Below, the density and volume per atom of 8 crystals of two elements are shown. These values were obtained from PET-OMAD-S calculations in UPET. The mean atomic mass was not calculated here. It is given by the chemical formula alone.

```
crystal              mean atomic mass (u)  density (g/cm³)  volume per atom (Å³)
ScC (rock salt)                     28.48             3.81                  12.4
V2N (P-31m)                         38.63             6.32                  10.2
Al2Cu (P-3m1)                       39.17             4.55                  14.3
CrP (Pnma)                          41.48             5.88                  11.7
CaNi2 (cubic Laves)                 52.49             5.93                  14.7
HfTi (C2)                          113.18             9.77                  19.2
ZrHf (P-3m1)                       134.86            10.26                  21.8
Au8S (F-43m)                       178.65            15.67                  18.9
```

The volume per atom ranges from 10.2 Å³ for V2N to 21.8 Å³ for ZrHf. When the crystals are compared, a higher mean atomic mass is usually matched by a larger volume per atom. Against this tendency, the volume per atom of V2N (10.2 Å³) is smaller than that of ScC (12.4 Å³), although V2N has a higher mean atomic mass (38.63 u against 28.48 u).